Computed ionisation energy, minimum direct gap and mean nearest-neighbour distance, films that contain carbon

Below are ionisation energy, minimum direct gap and mean nearest-neighbour distance for 10 films that contain carbon. All values come from PBEsol calculations run in the unnamed plane-wave code.

```
crystal,crystal structure,film,ionisation energy (eV),minimum direct gap (eV),mean nearest-neighbour distance (Å)
Mg2C(111),antifluorite,9.4 Å,3.00,0.611,2.346
ZrSiC2(10-10),P6_3mc,8.6 Å,3.17,0.464,1.920
Zr4P4C(100),I4/mmm,4.6 Å,4.30,0.512,2.350
Al2TeC(11-20),R3m,9.1 Å,4.45,0.585,2.100
GeSn2C(100),Pmn2_1,3.9 Å,4.66,0.942,2.217
Si4Ge3SnC2(010),Cm,3.6 Å,4.89,0.873,1.990
K4HfCS6(010),Imm2,11.3 Å,4.91,1.793,2.367
CdCN2(11-20),R-3m,15.9 Å,4.93,2.242,1.499
Hf2CN4(10-11),P-3m1,11.3 Å,5.60,2.794,1.710
Ag2CO3(001),P2_1/m,4.9 Å,5.79,1.964,1.547
```

A larger minimum direct gap tends to come with a higher ionisation energy. Compare Mg2C(111) and Zr4P4C(100). With 0.611 eV, the minimum direct gap of Mg2C(111) is larger than the 0.512 eV of Zr4P4C(100), yet its ionisation energy, 3.00 eV, is lower than 4.30 eV. The minimum direct gap ranges from 0.464 eV for ZrSiC2(10-10) to 2.794 eV for Hf2CN4(10-11).